The table lists the density and volume per atom of 10 crystals that contain silver, calculated with PBEsol in the unnamed code.

| crystal | structure | density (g/cm³) | volume per atom (Å³) |
|---|---|---|---|
| Ag4PbP10 | R3m | 5.130 | 20.47 |
| ScZrAg5Hg | Amm2 | 9.919 | 18.33 |
| Ag2SiTe3 | Cmc2_1 | 5.903 | 29.38 |
| Al3CoAg | P3m1 | 5.444 | 15.11 |
| AlAgSeS | R3m | 4.453 | 22.92 |
| In2Ag | CdI2 type | 8.558 | 21.83 |
| AgRu3 | Cu3Au type | 12.087 | 14.12 |
| Na5AgTe3 | P-62m | 3.459 | 32.30 |
| Ag4Se3 | R-3m | 7.907 | 20.05 |
| AgAu2Pd2Pt | Amm2 | 15.987 | 15.75 |

Crystals with a higher density mostly have a smaller volume per atom. One exception: In2Ag has a higher density than Al3CoAg (8.558 g/cm³ against 5.444 g/cm³), while its volume per atom is larger (21.83 Å³ against 15.11 Å³). Despite a larger volume per atom, In2Ag has the higher density. Its atoms weigh 113 u on average against 50 u for Al3CoAg, and since density is mean atomic mass over volume per atom, the heavier atoms explain the result. The density ranges from 3.459 g/cm³ for Na5AgTe3 to 15.987 g/cm³ for AgAu2Pd2Pt.